# Computed distance to the site's neighbours and change in volume per atom of selected point defects in crystals that contain silicon

For 20 point defects in crystals that contain silicon, the distance to the site's neighbours and change in volume per atom were calculated with UPET at the PET-OMat-S level and are given in the table.

```
crystal     crystal structure                      defect  mean distance to neighbours (Å)  change in volume (%)
TiSiGe                     P2                      25% Sc                             2.96                 3.775
Mg4SiGe                P4/mmm  Bi-doped, cell of 24 atoms                             2.92                 3.332
PtSi                     Pnma                    12.5% Sb                             2.79                 5.126
SiSn                      R3m  Sb-doped, cell of 30 atoms                             2.74                 0.414
Si2Ge5Sn                  R3m                    12.5% Sb                             2.72                 2.175
IrSi                     Pnma  Ga-doped, cell of 32 atoms                             2.63                 0.261
CdSiP2                  I-42d  Sb-doped, cell of 32 atoms                             2.52                 2.578
Si2Sn                   I-4m2                    12.5% As                             2.52                 2.033
CaNi4Si2Pb              P-6m2  Fe-doped, cell of 32 atoms                             2.43                 0.198
In2Si2O7                 C2/m  Bi-doped, cell of 33 atoms                             2.38                 1.947
Hf3Si3N8                   R3   S-doped, cell of 28 atoms                             2.26                 6.276
Si3Ge3N8                   Cc   S-doped, cell of 28 atoms                             2.19                 4.165
Si2GeN4                P2_1/m  Ce-doped, cell of 28 atoms                             2.12                 6.948
HfSiN2O                  P2_1  In-doped, cell of 30 atoms                             2.09                 4.748
SiGe              zinc blende                     6.25% C                             2.01                −4.492
Mg2SiO4                 P-3m1  Sb-doped, cell of 42 atoms                             2.01                 3.038
Si4GeSnC4                 R3m                     8.33% B                             2.00                 1.507
MgSiO3                   C2/c                    12.5% Sb                             2.00                 4.104
SiC               zinc blende                      3.7% N                             1.92                −0.546
Si4SnC5                    Cm   N-doped, cell of 30 atoms                             1.90                −0.840
```

No clear relation between the distance to the site's neighbours and the change in volume per atom can be seen in this table. Separating the 4 crystals that contain nitrogen from the others gives mean changes in volume per atom of 5.534 % and 1.538 %, respectively. The change in volume per atom ranges from −4.492 % for SiGe with 6.25% C to 6.948 % for Ce-doped Si2GeN4. The distance to the site's neighbours of SiGe with 6.25% C is 2.01 Å and that of MgSiO3 with 12.5% Sb is 2.00 Å, almost equal. Their changes in volume per atom differ clearly, −4.492 % against 4.104 %.